For 7 crystals of space group P4/mmm that contain oxygen, the table gives lattice parameter a, formation energy and density of states near the Fermi level. The values come from BEEF-vdW calculations that I run in VASP 6.6.1. No calculation goes into the mean atomic mass. The formula fixes it.

| crystal | a (Å) | formation energy (eV/atom) | DOS within 0.2 eV of the Fermi level (states/eV per atom) | mean atomic mass (u) |
|---|---|---|---|---|
| BaNaTa2O6 | 5.739 | −2.823 | 0.2 | 62 |
| BaNaNb2O6 | 5.737 | −2.754 | 0.2 | 44 |
| BaNaTi2O6 | 5.615 | −2.729 | 0.5 | 35 |
| BaNaZr2O6 | 5.952 | −2.915 | 0.6 | 44 |
| Zr2Hf2O | 4.502 | −1.065 | 0.7 | 111 |
| Y2Sc2O | 5.058 | −1.161 | 1.1 | 57 |
| Lu2Y2O | 5.061 | −1.099 | 1.2 | 109 |

Zr2Hf2O has the smallest lattice parameter a, 4.502 Å, and BaNaZr2O6 the largest, 5.952 Å. The formation energy and the lattice parameter a mostly run against each other. A higher formation energy usually comes with a smaller lattice parameter a. Lu2Y2O and Y2Sc2O go against this: Lu2Y2O has the higher formation energy (−1.099 eV/atom against −1.161 eV/atom), yet its lattice parameter a is larger, 5.061 Å against 5.058 Å.